# Point defects in crystals that contain carbon, change in volume per atom and maximum gap near the Fermi level

The data set covers 13 point defects in crystals that contain carbon. For each of them the table gives the change in volume per atom and maximum gap near the Fermi level, calculated with r2SCAN in the unnamed plane-wave code.

| crystal | crystal structure | defect | change in volume (%) | max. gap near the Fermi level (eV) |
|---|---|---|---|---|
| SnC | P6_3mc | 4.17% Ga | -0.933 | 1.0 |
| Si3SnC4 | P3m1 | N-doped, −1.5% biaxial strain in the (0001) plane, cell of 32 atoms | -0.260 | 0.7 |
| Si4SnC5 | I-4m2 | Sb-doped, cell of 50 atoms | -0.111 | 1.4 |
| HfSiC2 | P3m1 | Al-doped, cell of 32 atoms | 0.886 | 1.2 |
| Al2CS | R3m | P-doped, −3.6% biaxial strain in the (0001) plane, cell of 28 atoms | 0.964 | 0.9 |
| Cd2AgCCl | P4mm | Hg-doped, cell of 30 atoms | 1.088 | 1.0 |
| CaC2 | C2/m | B-doped, cell of 24 atoms | 1.089 | 1.1 |
| CuCSN | R3m | Ge-doped, cell of 52 atoms | 1.252 | 1.6 |
| C | diamond | 6.25% N | 1.268 | 2.6 |
| CN | Pnnm | B-doped, cell of 32 atoms | 1.335 | 3.6 |
| SiC | R3m | 3.57% Sn | 1.738 | 2.1 |
| MgCN2 | R-3m | Se-doped, cell of 64 atoms | 3.233 | 3.3 |
| CO2 | P3_121 | Al-doped, cell of 54 atoms | 4.750 | 6.9 |

As a rule, the change in volume per atom is larger where the maximum gap near the Fermi level is larger, though not in every case. Sb-doped Si4SnC5 has a larger maximum gap near the Fermi level than Hg-doped Cd2AgCCl (1.4 eV against 1.0 eV), yet its change in volume per atom is smaller (-0.111 % against 1.088 %). Of the crystals in the table, 3 contain tin. Their mean change in volume per atom is -0.435 %, while the others average 1.760 %.